The table covers 9 crystals that contain oxygen. Its columns give the formation energy, density and volume per atom, as calculated with MACE-MPA-0 in MACE 0.3.16. The mean atomic mass was not computed in the calculations. It is derived from the formula.

```
crystal	structure	formation energy (eV/atom)	mean atomic mass (u)	density (g/cm³)	volume per atom (Å³)
CaLa2SiO6	R-3	-3.28	44.2	5.8	12.6
CaZr2ZnO6	P4/mmm	-2.60	38.4	4.5	14.3
Ta3O2	Aem2	-1.51	115.0	13.6	14.0
BaSrHfNbO6	Pmmm	-3.19	59.2	6.9	14.3
BaNbO3	cubic perovskite	-2.91	55.6	6.5	14.3
ZrSn2PbO6	Fm-3m	-1.64	63.2	7.0	15.0
Al5InAg6O12	P-31m	-1.92	45.4	6.2	12.1
Mg2CdO3	P-3m1	-2.23	34.8	5.3	10.9
ZrSiO4	Cmc2_1	-3.06	30.6	2.1	24.2
```

In this table, the volume per atom and the formation energy show no clear relation. Among these crystals, the volume per atom is largest for ZrSiO4 and smallest for Mg2CdO3. The values are 24.2 Å³ and 10.9 Å³. The 3 crystals that contain zirconium have a mean volume per atom of 17.8 Å³. The others have a mean of 13.0 Å³.